# A table of band gap and mean nearest-neighbour distance for crystals of space group P3m1

The table lists the band gap and mean nearest-neighbour distance of 6 crystals of space group P3m1, calculated with PBE in Quantum ESPRESSO 7.5.

| crystal | band gap (eV) | mean nearest-neighbour distance (Å) |
|---|---|---|
| B2AsN | 0.00 | 1.7336 |
| Si4SnC5 | 0.64 | 1.9083 |
| Ti2Mo2CN3 | 0.00 | 2.1600 |
| Sc2CS | 1.30 | 2.2104 |
| Ga2AsP | 0.70 | 2.4141 |
| AuSbSe2 | 0.00 | 2.6004 |

Knowing the mean nearest-neighbour distance of a crystal in this set says little about its band gap.